### Table of bulk modulus and minimum optical phonon frequency for crystals that contain copper

For 10 crystals that contain copper, the bulk modulus and minimum optical phonon frequency were calculated with PBEsol in VASP and are given in the table.

```
crystal     structure  bulk modulus (GPa)  min. optical phonon at Γ (cm⁻¹)
ZnCuO2           P3m1               146.8                             81.3
AlNiCu           Pmmm               128.7                             93.7
Al2CoCu          Cmme               159.6                            108.4
Al3CuAs2S2      P-4m2                80.0                             65.6
TlCuTe2         I-42d                45.7                             36.6
CuAg          WC type               135.0                             94.7
Al3Cu2Ir       P4/mmm               159.9                            100.6
Cu2PdH2        I4/mmm               161.1                            109.6
TiCoCu2          P4mm               175.0                            157.2
Al3CuRu          I4mm               154.1                            139.3
```

Where the minimum optical phonon frequency is higher, the bulk modulus is mostly higher too. Al3CuRu and Al3Cu2Ir do not fit. The minimum optical phonon frequency is higher for Al3CuRu (139.3 cm⁻¹ against 100.6 cm⁻¹), while the bulk modulus of Al3CuRu is lower (154.1 GPa against 159.9 GPa). The highest bulk modulus in the table belongs to TiCoCu2 (175.0 GPa), the lowest to TlCuTe2 (45.7 GPa).